**Densities of states near the Fermi level of crystals that contain platinum**

This table holds calculated densities of states near the Fermi level for 9 crystals that contain platinum. The method is PBEsol, and the program is ABINIT. The crystal structures were relaxed beforehand with PBE, a different method from the one used here. Mean atomic mass is given for reference. It is determined by the formula, not computed.

```
crystal              DOS within 0.2 eV of the Fermi level (states/eV per atom)  mean atomic mass (u)
PtIrSi2 (P2_1/m)                                                          0.14                110.87
CoPtO2 (R-3m)                                                             0.20                 71.50
PtSi (Pnma)                                                               0.24                111.58
CoPtB2 (I-4m2)                                                            0.27                 68.91
CaPt2 (cubic Laves)                                                       0.71                143.41
TaNbPtRu5 (Pmm2)                                                          0.96                121.79
PtMo3 (Pm-3n)                                                             1.06                120.73
Ti3Pt (Pm-3n)                                                             1.24                 84.67
V3Pt (Pm-3n)                                                              1.39                 86.98
```

No clear link between the mean atomic mass and the density of states near the Fermi level shows up in these rows. The density of states near the Fermi level ranges from 0.14 states/eV per atom for PtIrSi2 up to 1.39 states/eV per atom for V3Pt.